### Formation energies of crystals of space group Pnma

Here we give the formation energies for 11 crystals of space group Pnma. These are calculated values, obtained with PBE in CP2K. The mean atomic mass is not a calculated result. It follows directly from the chemical formula.

| crystal | mean atomic mass (u) | formation energy (eV/atom) |
|---|---|---|
| CsPbI3 | 144 | -1.188 |
| BiSeCl | 108 | -0.702 |
| ZrAs2 | 80 | -0.877 |
| AlPd2 | 80 | -0.795 |
| Nb3C2 | 61 | -0.333 |
| Sr2ZnS3 | 56 | -1.701 |
| In2O3 | 56 | -1.288 |
| ZrP2 | 51 | -1.037 |
| GeAs2S4 | 50 | -0.168 |
| LiTaO3 | 47 | -2.678 |
| CrP | 41 | -0.529 |

At the two ends of the formation energy range stand GeAs2S4, at the top with -0.168 eV/atom, and LiTaO3, at the bottom with -2.678 eV/atom. We see no consistent pattern linking mean atomic mass to formation energy among these crystals.